**Results for crystals that contain arsenic: Debye temperature, estimated Vickers hardness, density and volume per atom**

The table lists the Debye temperature, estimated Vickers hardness, density and volume per atom of 15 crystals that contain arsenic, calculated with MACE-MPA-0 in MACE.

| crystal | structure | elastic Debye temperature (K) | estimated Vickers hardness (GPa) | density (g/cm³) | volume per atom (Å³) |
|---|---|---|---|---|---|
| AlB5As2P4 | Cm | 582 | 9.5 | 3.6 | 13.54 |
| Al5GaAs5P | Cm | 369 | 5.5 | 3.7 | 22.93 |
| Al4Sb2AsP | I-4 | 332 | 4.9 | 3.7 | 25.40 |
| Al2GaAs3 | Cm | 337 | 5.2 | 4.1 | 23.47 |
| Al3GaSb2As2 | Amm2 | 287 | 4.3 | 4.3 | 26.45 |
| GaAlAs2 | P3m1 | 320 | 5.0 | 4.3 | 23.62 |
| Al3InSb3As | R3m | 248 | 3.6 | 4.5 | 29.55 |
| AlIn3SbAsP2 | Cm | 256 | 3.8 | 4.7 | 27.83 |
| Ga5SbAs2P2 | R3m | 304 | 5.0 | 4.8 | 23.64 |
| Al2Ga3InSb4As2 | Cm | 250 | 3.9 | 4.9 | 28.72 |
| Ga2InAs2P | I-4m2 | 285 | 4.6 | 4.9 | 24.59 |
| Ga3In2As5 | Imm2 | 248 | 3.8 | 5.2 | 26.11 |
| Ga4In4Sb3As5 | P3m1 | 227 | 3.5 | 5.3 | 29.14 |
| In4Sb3As | P-43m | 186 | 2.7 | 5.4 | 34.51 |
| In6As5N | P3m1 | 208 | 2.9 | 5.5 | 27.23 |

Crystals with a higher density mostly had a lower Debye temperature. Ga2InAs2P was an exception when compared with Al3InSb3As. Its density was higher, 4.9 g/cm³ against 4.5 g/cm³, and yet its Debye temperature was higher, 285 K against 248 K. In6As5N had the highest density in the table (5.5 g/cm³), and AlB5As2P4 had the lowest density (3.6 g/cm³). The mean density was 4.2 g/cm³ for the 9 crystals that contain aluminium, and 5.2 g/cm³ for the rest.